**A table of outward shift of the neighbours and maximum shift of a host atom for point defects in crystals that contain silicon**

Listed in the table are the outward shift of the neighbours and maximum shift of a host atom of 8 point defects in crystals that contain silicon, computed with Tersoff using the LAMMPS code.

| crystal | crystal structure | defect | mean outward shift of neighbours (Å) | max. shift of a host atom (Å) |
|---|---|---|---|---|
| Si3Ge2 | R3m | Ge vacancy (site 4 of 4), cell of 29 atoms | −0.66 | 2.583 |
| Si3C | P3m1 | C vacancy (site 2 of 2), cell of 31 atoms | −0.20 | 1.141 |
| Si3Ge5 | P3m1 | Ge-on-Si antisite (site 3 of 3), cell of 32 atoms | 0.03 | 0.037 |
| SiGe15 | Pm | Ge vacancy (site 1 of 15), cell of 31 atoms | 0.09 | 0.123 |
| Si5Ge7 | P3m1 | Si vacancy (site 4 of 5), cell of 47 atoms | 0.13 | 0.156 |
| Si2Ge | Cm | Si vacancy (site 8 of 8), cell of 23 atoms | 0.17 | 0.815 |
| Si15Ge | Amm2 | Si vacancy (site 4 of 8), cell of 31 atoms | 0.20 | 0.213 |
| SiC | P3m1 | C vacancy (site 2 of 3), cell of 23 atoms | 0.39 | 0.387 |

If you compare the outward shift of the neighbours with the maximum shift of a host atom crystal by crystal, no clear trend appears.